Surface energy and mean nearest-neighbour distance for films that contain oxygen

The table lists the surface energy and mean nearest-neighbour distance of 12 films that contain oxygen, calculated with SevenNet-l3i5 in SevenNet.

| crystal | crystal structure | film | surface energy (J/m²) | mean nearest-neighbour distance (Å) |
|---|---|---|---|---|
| KGdSeO(11-20) | R3m | 5.8 Å | 0.424 | 2.477 |
| Y2O3(0001) | R-3c | 7.6 Å | 1.283 | 2.175 |
| Mg3ZnO4(110) | P4/mmm | 8.5 Å | 0.767 | 2.118 |
| Ti2O(10-10) | CdI2 type | 12.9 Å | 1.508 | 2.093 |
| In2O3(0001) | R-3c | 7.3 Å | 0.933 | 2.087 |
| SrHfO3(001) | Pnma | 5.7 Å | 1.074 | 2.087 |
| Mg4ZnO5(001) | Immm | 7.5 Å | 2.096 | 2.056 |
| MgZn2O3(010) | Imm2 | 9.8 Å | 0.886 | 1.949 |
| MgZnO2(100) | Pmn2_1 | 6.5 Å | 1.091 | 1.929 |
| Ga2O3(001) | C2/m | 5.7 Å | 0.666 | 1.850 |
| SiGeO4(100) | Pmn2_1 | 8.3 Å | 1.951 | 1.768 |
| ZnBeO2(11-20) | P3m1 | 7.4 Å | 0.468 | 1.695 |

We see no clear link between the mean nearest-neighbour distance and the surface energy among these crystals. SrHfO3(001) and Mg4ZnO5(001) have nearly the same mean nearest-neighbour distance (2.087 Å and 2.056 Å) but clearly different surface energies (1.074 J/m² and 2.096 J/m²).